Point defects in crystals that contain carbon: calculated maximum atomic spin moment and gap between filled and empty levels

This table collects our LDA results for the maximum atomic spin moment and gap between filled and empty levels of 6 point defects in crystals that contain carbon. We run all calculations in SIESTA. Before these calculations, PBEsol relaxes all crystal structures.

```
crystal,crystal structure,defect,max. spin moment of an atom (μB),gap between filled and empty levels (eV)
SnC3O8,C2,"Ga-doped, cell of 24 atoms",0.3,0.3
ZrSiC2,R3m,"B-doped, +3.6% biaxial strain in the (0001) plane, cell of 28 atoms",0.4,0.0
In2CS,R3m,"In vacancy (4-fold site), cell of 27 atoms",0.7,0.0
CaMgC2O6,R-3,"C vacancy, cell of 39 atoms",0.6,0.0
Si4SnC5,I-4,"Si vacancy, cell of 29 atoms",0.5,0.0
CO2,Ima2,4.17% P,0.7,1.0
```

The gap between filled and empty levels does not follow the maximum atomic spin moment in any clear way in this set.